### Crystals that contain iron: maximum atomic spin moments

Using CP2K with LDA, the maximum atomic spin moments of 14 crystals that contain iron were calculated, and they are listed in the following table. All structures used here had first been relaxed with PBEsol. The column for mean atomic mass follows from the formula of each crystal and does not depend on the calculations.

| crystal | max. spin moment of an atom (μB) | mean atomic mass (u) |
|---|---|---|
| Fe3Ge (Cu3Au type) | 2.24 | 60.0 |
| BiFeO3 (R3c) | 3.81 | 62.6 |
| FeMoSi2 (P2_1) | 0.52 | 52.0 |
| FeCoNi (I4mm) | 2.67 | 57.8 |
| AlInFe2Co4 (R-3m) | 2.86 | 61.2 |
| FeCo4 (C2/m) | 2.62 | 58.3 |
| KFeSe2 (C2/c) | 2.94 | 63.2 |
| AlFeCo2 (Cmcm) | 2.87 | 50.2 |
| Fe4Ni (C2/m) | 2.60 | 56.4 |
| FeCuSn2O6 (R3) | 4.01 | 45.3 |
| FeNiP4 (P2/m) | 0.63 | 39.7 |
| AlFeO3 (R32) | 3.84 | 26.2 |
| ZnFe2Co4Si (P4/mmm) | 2.87 | 55.1 |
| FeCo3 (P2/m) | 2.60 | 58.2 |

The maximum atomic spin moment of FeCuSn2O6, 4.01 μB, is the largest value in the table, and that of FeMoSi2, 0.52 μB, is the smallest. The mean atomic mass does not follow the maximum atomic spin moment in any clear way for these crystals. Taking the 3 crystals that contain oxygen separately, their mean maximum atomic spin moment is 3.89 μB, compared with 2.31 μB for the remaining crystals. With a maximum atomic spin moment of 3.81 μB, BiFeO3 is very close to AlFeO3 (3.84 μB), but its mean atomic mass of 62.6 u differs clearly from the 26.2 u of AlFeO3.